**Point defects in crystals that contain iridium: change in volume per atom and distance to the site's neighbours**

Calculated values of change in volume per atom and distance to the site's neighbours for 16 point defects in crystals that contain iridium follow. Method: MACE-MPA-0, program: MACE.

| crystal | crystal structure | defect | change in volume (%) | mean distance to neighbours (Å) |
|---|---|---|---|---|
| Ir3WO8 | Cmmm | N-doped, cell of 24 atoms | 0.07 | 1.95 |
| Li2IrReO6 | R-3 | 12.5% Zn | 0.93 | 1.96 |
| IrO2 | Pa-3 | 25% Al | −3.91 | 1.97 |
| RhIrO4 | Cmmm | Fe-doped, cell of 24 atoms | −0.04 | 2.02 |
| ThIr3B2 | P6/mmm | Ru-doped, cell of 36 atoms | −0.19 | 2.24 |
| IrS2 | Pa-3 | Ru-doped, cell of 24 atoms | −0.64 | 2.34 |
| Co3IrSi4 | R3 | 8.33% Ni | 0.18 | 2.58 |
| NiPtIr2Si4 | Pm | 12.5% Ga | 1.24 | 2.63 |
| Al3Cu2PtIr2 | Cmm2 | Fe-doped, cell of 32 atoms | −0.25 | 2.68 |
| Cu3Pt2Ir | P3m1 | 12.5% Ga | −0.17 | 2.70 |
| Al6CoCu2Ir3 | Amm2 | 16.7% Ru | −0.17 | 2.74 |
| PtIrMo6 | Pm-3 | Ni-doped, cell of 32 atoms | −0.97 | 2.74 |
| Pt4Ir | I4/m | 4.17% Ga | −0.33 | 2.76 |
| Ti3Ir | Pm-3n | 12.5% Cd | 1.67 | 2.86 |
| Lu2AgIrBi2 | R3m | Pd-doped, cell of 24 atoms | −1.39 | 2.88 |
| Nb3Ir | Pm-3n | 25% Pt | 0.29 | 2.91 |

Sorting by distance to the site's neighbours gives no recognizable pattern in change in volume per atom. With distances to the site's neighbours of 1.96 Å and 1.97 Å, Li2IrReO6 with 12.5% Zn and IrO2 with 25% Al are almost equal in distance to the site's neighbours, while their changes in volume per atom of 0.93 % and −3.91 % differ clearly. Of all entries, Nb3Ir with 25% Pt reaches the largest distance to the site's neighbours (2.91 Å), while N-doped Ir3WO8 has the smallest (1.95 Å).